Calculated electron affinity, band gap and maximum atomic spin moment of sheets that contain manganese

This page gathers electron affinity, band gap and maximum atomic spin moment for 11 sheets that contain manganese. None of these numbers are measured. They come from PBEsol calculations run in VASP.

| crystal | electron affinity (eV) | band gap (eV) | max. spin moment of an atom (μB) |
|---|---|---|---|
| MnNi2Cl6 | 5.50 | 0.53 | 4.4 |
| MnH2O2 | 1.66 | 0.18 | 4.5 |
| MgMnBr4 | 4.33 | 1.60 | 4.4 |
| MnBr2 | 4.51 | 1.33 | 4.4 |
| MgMnH4O4 | 1.42 | 0.15 | 4.5 |
| MnCdBr2Cl2 | 4.38 | 1.80 | 4.4 |
| MnBiSbS4 | 4.64 | 0.57 | 4.2 |
| MnGeP2S6 | 4.59 | 0.79 | 4.2 |
| MnBiSbSe4 | 4.56 | 0.33 | 4.2 |
| MnCdBr3Cl | 4.39 | 1.66 | 4.4 |
| MnCdCl4 | 4.40 | 1.87 | 4.4 |

On the whole, a larger electron affinity goes with a smaller maximum atomic spin moment in this table. Expect some exceptions. An example that breaks the pattern: MnNi2Cl6 (electron affinity 5.50 eV, maximum atomic spin moment 4.4 μB) and MnBiSbSe4 (electron affinity 4.56 eV, maximum atomic spin moment 4.2 μB). Although the electron affinity of MnNi2Cl6 is larger, its maximum atomic spin moment is larger. MnNi2Cl6 comes out on top in electron affinity, at 5.50 eV, while MgMnH4O4 sits at the bottom with 1.42 eV.